The effective hole mass and band gap in this table rest on calculations with PBEsol+D3(BJ) in GPAW 26.7.0 and cover 16 crystals of two elements. The geometries rest on a prior relaxation with r2SCAN+D3(BJ), a different method from the one used for the values. The mean atomic mass listed here derives from the formula and needs no calculation. Band gaps calculated with PBEsol+D3(BJ) are usually smaller than measured ones.

| crystal | structure | hole mass (mₑ) | mean atomic mass (u) | band gap (eV) |
|---|---|---|---|---|
| InSe | P-6m2 | 0.11 | 96.9 | 0.299 |
| Bi2Se3 | R-3m | 0.23 | 131.0 | 0.304 |
| GaSe | P6_3mc | 0.24 | 74.3 | 0.870 |
| InSe | C2/m | 0.27 | 96.9 | 0.925 |
| GaSe | C2/m | 0.30 | 74.3 | 0.692 |
| AlSe | C2/m | 0.44 | 53.0 | 1.128 |
| CdI2 | P6_3mc | 0.72 | 122.1 | 2.149 |
| PbI2 | P6_3mc | 0.85 | 153.7 | 2.175 |
| TeBr2 | rutile | 0.85 | 95.8 | 0.668 |
| SnSe2 | CdI2 type | 0.92 | 92.2 | 0.560 |
| SnS2 | CdI2 type | 1.07 | 60.9 | 1.342 |
| AsI3 | R-3 | 1.17 | 113.9 | 2.086 |
| HBr | Cmc2_1 | 1.24 | 40.5 | 4.711 |
| SiSe2 | Ibam | 1.28 | 62.0 | 1.646 |
| HCl | Cmc2_1 | 1.58 | 18.2 | 5.841 |
| SiBr4 | P2_1/c | 2.63 | 69.5 | 4.120 |

The table places SiBr4 at the top in effective hole mass with 2.63 mₑ and InSe (P-6m2) at the bottom with 0.11 mₑ. As a rule, the band gap is larger where the effective hole mass is larger, with some exceptions. SnSe2 runs against this trend. Its effective hole mass is larger than that of InSe (C2/m) (0.92 mₑ against 0.27 mₑ), yet its band gap is smaller (0.560 eV against 0.925 eV). Averaged over the 3 crystals that contain bromine, the effective hole mass is 1.57 mₑ. The remaining crystals average 0.71 mₑ. The effective hole mass drops steadily along AlSe 0.44 mₑ, GaSe (C2/m) 0.30 mₑ, InSe (C2/m) 0.27 mₑ, where a single element descends its group.